# Calculated band gap and elastic constant C44 of crystals that contain iodine

Each row of the table is one of 10 crystals that contain iodine. The columns give band gap and elastic constant C44, calculated with r2SCAN+D3(BJ) and the program VASP.

```
crystal	band gap (eV)	C44 (GPa)
YI (P-3m1)	0.0	6.70
La2GeI2 (R-3m)	0.6	9.36
SI2 (rutile)	1.2	0.09
SnI4 (P-43m)	1.3	4.14
Be2AsI (P3m1)	1.6	7.43
AuI (P4_2/ncm)	1.7	9.09
HgI (I4/mmm)	1.8	6.19
CuI (wurtzite)	1.8	12.50
PI3 (P6_3)	2.2	5.11
LiI (wurtzite)	5.1	4.96
```

Now we compare the elastic constant C44 with the band gap. In this table, no clear relation between them can be seen. For CuI the elastic constant C44 is 12.50 GPa, the highest value in the table. For SI2 it is 0.09 GPa, the lowest value.